### Calculated volume per atom and density of crystals that contain sulfur

Listed below are 12 crystals that contain sulfur with their volume per atom and density, as computed with PBE in GPAW. The mean atomic mass is not a result of the calculations. It follows from the chemical formula.

\begin{tabular}{lrrrr}
\hline
crystal & structure & mean atomic mass (u) & volume per atom (Å³) & density (g/cm³) \\
\hline
Cs2S3 & Cmc2\_1 & 72 & 36.77 & 3.27 \\
SnPb4Te3SeS & Imm2 & 144 & 32.15 & 7.44 \\
Cd3HgS4 & Pm & 83 & 26.18 & 5.28 \\
Sn2PbS3 & P-3m1 & 90 & 25.59 & 5.85 \\
NaBiSeS & I4\_1md & 86 & 25.53 & 5.58 \\
SrSnS3 & P6\_3/mmc & 61 & 25.53 & 3.94 \\
Mg3ZnCd2Se3S3 & Cm & 58 & 25.23 & 3.82 \\
Li2NbPS6 & R3 & 33 & 22.47 & 2.44 \\
Zn4SeS3 & R3m & 55 & 20.94 & 4.33 \\
GaInCu2S4 & I-4 & 55 & 20.63 & 4.43 \\
AgAsS2 & R-3m & 62 & 19.25 & 5.33 \\
MgCr4S8 & R3m & 38 & 18.32 & 3.41 \\
\hline
\end{tabular}

The table shows a tendency for the mean atomic mass to rise with the volume per atom. Cs2S3 and Sn2PbS3 are one exception. Cs2S3 has the larger volume per atom of the two, 36.77 Å³ compared with 25.59 Å³, while its mean atomic mass, 72 u, is lower than that of Sn2PbS3, 90 u. Of the crystals listed, Cs2S3 has the largest volume per atom (36.77 Å³) and MgCr4S8 the smallest (18.32 Å³).